# Calculated density of states near the Fermi level, work function, mean nearest-neighbour distance and surface energy for films that contain carbon

Here you will find calculated values of the density of states near the Fermi level, work function, mean nearest-neighbour distance and surface energy for 10 films that contain carbon. The calculations were done with LDA in SIESTA.

```
crystal       crystal structure    film  DOS within 0.2 eV of the Fermi level (states/eV per atom)  work function (eV)  mean nearest-neighbour distance (Å)  surface energy (J/m²)
NbVC(11-20)                P3m1   6.1 Å                                                       0.97                 3.3                                 2.00                  3.724
Si3C(11-20)                P3m1  11.8 Å                                                       0.18                 4.7                                 2.00                  0.755
TaC(001)              rock salt   9.0 Å                                                       0.30                 3.7                                 2.12                  2.097
SiC(10-10)            NiAs type   7.4 Å                                                       0.43                 6.1                                 1.98                  3.609
Hf4CN(100)                 Cmmm   7.6 Å                                                       0.74                 3.3                                 2.19                  2.880
HfTaC2(110)              P4/mmm   4.5 Å                                                       0.29                 3.3                                 2.18                  2.305
Ta2VCN2(010)               Amm2   8.9 Å                                                       0.75                 4.1                                 1.94                  4.125
Zr3CN2(001)                Immm   9.9 Å                                                       0.41                 2.6                                 2.21                  2.958
Ti2C(11-20)                R-3m   7.7 Å                                                       0.98                 2.8                                 2.04                  3.484
NbC(110)            zinc blende   5.1 Å                                                       0.61                 4.0                                 2.03                  2.401
```

Crystals with a larger work function mostly have a smaller mean nearest-neighbour distance, though not in every case. Not every pair follows the trend. TaC(001), whose work function is larger than that of NbVC(11-20) (3.7 eV versus 3.3 eV), has a mean nearest-neighbour distance of 2.12 Å, which is larger than the 2.00 Å found for NbVC(11-20). Hf4CN(100) and Ti2C(11-20) also go against the tendency. Of the two, Hf4CN(100) has the larger work function (3.3 eV versus 2.8 eV), and still its mean nearest-neighbour distance is larger, with 2.19 Å for Hf4CN(100) against 2.04 Å for Ti2C(11-20). Of all crystals in the table, SiC(10-10) has the largest work function (6.1 eV) and Zr3CN2(001) the smallest (2.6 eV).